### Outward shift of the neighbours and maximum shift of a host atom for phosphorus vacancies

The table lists 9 phosphorus vacancies. For each, it gives the outward shift of the neighbours and maximum shift of a host atom. The values were calculated with GFN1-xTB in tblite.

```
crystal      crystal structure                                                                                            defect  mean outward shift of neighbours (Å)  max. shift of a host atom (Å)
B3PN2                     P3m1                                                                       P vacancy, cell of 23 atoms                                -0.192                           0.32
ScAl2GaP4               P4/mmm  P vacancy (next to 4 Al, 1 Ga and 1 Sc), +3% biaxial strain in the (001) plane, cell of 31 atoms                                 0.155                           0.18
Al3GaAsP3                  R3m                                               P vacancy (next to 1 Al and 3 Ga), cell of 31 atoms                                -0.332                           0.77
Al5AsP4                    R3m                                                         P vacancy (site 1 of 4), cell of 29 atoms                                -0.155                           0.63
In4P3N                   P-43m                                                                       P vacancy, cell of 31 atoms                                -0.397                           0.44
In6AsP5                   C222                                                         P vacancy (site 2 of 3), cell of 23 atoms                                -0.383                           0.59
Ga8Sb2As3P3                 Pm                                                         P vacancy (site 3 of 3), cell of 31 atoms                                -0.359                           0.65
Al2AsP                      Pm                                                         P vacancy (site 1 of 3), cell of 23 atoms                                -0.416                           0.78
In2AsP                      Cm                                                         P vacancy (site 2 of 3), cell of 23 atoms                                -0.430                           0.81
```

We saw a tendency in the table. Where the maximum shift of a host atom was larger, the outward shift of the neighbours was mostly smaller. Compare the P vacancy in Al3GaAsP3 with the P vacancy in In4P3N. The maximum shift of a host atom of the P vacancy in Al3GaAsP3 was 0.77 Å, that of the P vacancy in In4P3N was 0.44 Å. The outward shift of the neighbours came to -0.332 Å and -0.397 Å. So the outward shift of the neighbours of the P vacancy in Al3GaAsP3 was larger, against the tendency. The 6 crystals that contain arsenic had a mean maximum shift of a host atom of 0.71 Å. The others averaged 0.31 Å. The maximum shift of a host atom was largest for the P vacancy in In2AsP (0.81 Å) and smallest for the P vacancy in ScAl2GaP4 (0.18 Å).